The table below lists the defect formation energy, maximum shift of a host atom and outward shift of the neighbours of 12 point defects in crystals that contain silicon. All values were calculated with PBEsol in Quantum ESPRESSO 7.5.

| crystal | crystal structure | defect | defect formation energy (eV) | max. shift of a host atom (Å) | mean outward shift of neighbours (Å) |
|---|---|---|---|---|---|
| Si2CSO | Cc | O vacancy, cell of 29 atoms | 5.0 | 0.29 | -0.235 |
| Si11Ge3 | R3m | Si vacancy (site 5 of 11), cell of 41 atoms | 3.1 | 1.92 | -0.536 |
| Zr3W2Si3 | P6_3/mcm | W-on-Zr antisite, cell of 32 atoms | 1.9 | 0.09 | -0.032 |
| Si3Ge2C | I-4m2 | Si-on-Ge antisite, cell of 30 atoms | -0.4 | 0.08 | -0.077 |
| TiSi2 | Fddd | Ti vacancy, cell of 35 atoms | 2.1 | 0.13 | -0.039 |
| FeSi | P2_13 | Fe vacancy, cell of 31 atoms | 0.2 | 0.19 | -0.038 |
| Si5SnC6 | P31m | C vacancy (site 2 of 3), cell of 35 atoms | 4.6 | 0.02 | 0.010 |
| ZrHf2TiSi4 | Pm | Si vacancy (site 1 of 4), cell of 31 atoms | 3.0 | 0.12 | -0.019 |
| ZrCo2Si2 | I4/mmm | Zr vacancy, cell of 24 atoms | 4.6 | 0.06 | -0.002 |
| ZrCuSi2 | P4/nmm | Zr vacancy, cell of 31 atoms | 4.9 | 0.11 | -0.056 |
| Ti4Si7Ge | C2 | Ge-on-Si antisite (site 4 of 5), cell of 24 atoms | 0.3 | 0.04 | 0.024 |
| CdSiAs2 | R3m | Cd vacancy, cell of 27 atoms | 0.3 | 0.64 | -0.491 |

At 1.92 Å, the maximum shift of a host atom of the Si vacancy in Si11Ge3 is the largest in this set, while the C vacancy in Si5SnC6 has the smallest maximum shift of a host atom, 0.02 Å. Across most of the table, the crystals with a larger outward shift of the neighbours are the ones with a smaller maximum shift of a host atom. One exception is the Fe vacancy in FeSi compared with the Si-on-Ge antisite in Si3Ge2C: its outward shift of the neighbours is larger, -0.038 Å against -0.077 Å, but its maximum shift of a host atom of 0.19 Å is larger than the 0.08 Å of the Si-on-Ge antisite in Si3Ge2C. Among the crystals, 3 contain germanium. Their mean maximum shift of a host atom is 0.68 Å, compared with 0.18 Å for the remaining ones. All defects considered here are neutral. Their energies refer to atoms exchanged with the pure elements.